This step of the workflow collects the formation energy, density of states near the Fermi level and mean nearest-neighbour distance of 11 crystals that contain thorium, each calculated with LDA using VASP.

| crystal | formation energy (eV/atom) | DOS within 0.2 eV of the Fermi level (states/eV per atom) | mean nearest-neighbour distance (Å) |
|---|---|---|---|
| ThNi2H2 (P6/mmm) | -0.52 | 0.496 | 1.873 |
| ThCo2H2 (P6/mmm) | -0.40 | 0.670 | 1.914 |
| ThPd2H2 (P6/mmm) | -0.64 | 0.432 | 1.954 |
| ThCu2H2 (P6/mmm) | -0.37 | 0.496 | 2.004 |
| ThRu2Ge2 (I4/mmm) | -0.71 | 0.487 | 2.584 |
| ThSi2 (P6/mmm) | -0.67 | 0.519 | 2.611 |
| ThSi2 (I4_1/amd) | -0.66 | 0.714 | 2.614 |
| ThNi2 (cubic Laves) | -0.38 | 0.934 | 2.675 |
| ThRu2 (cubic Laves) | -0.27 | 1.182 | 2.814 |
| ThPt2 (cubic Laves) | -1.02 | 0.843 | 2.880 |
| ThSi2 (fluorite) | 0.21 | 0.749 | 2.900 |

The density of states near the Fermi level mostly follows the mean nearest-neighbour distance, so that a larger mean nearest-neighbour distance tends to come with a higher density of states near the Fermi level. One exception is ThRu2Ge2 compared with ThCo2H2: its mean nearest-neighbour distance is larger, 2.584 Å against 1.914 Å, but its density of states near the Fermi level of 0.487 states/eV per atom is lower than the 0.670 states/eV per atom of ThCo2H2. Of the crystals in the table, ThSi2 (fluorite) has the largest mean nearest-neighbour distance, at 2.900 Å, and ThNi2H2 has the smallest, at 1.873 Å.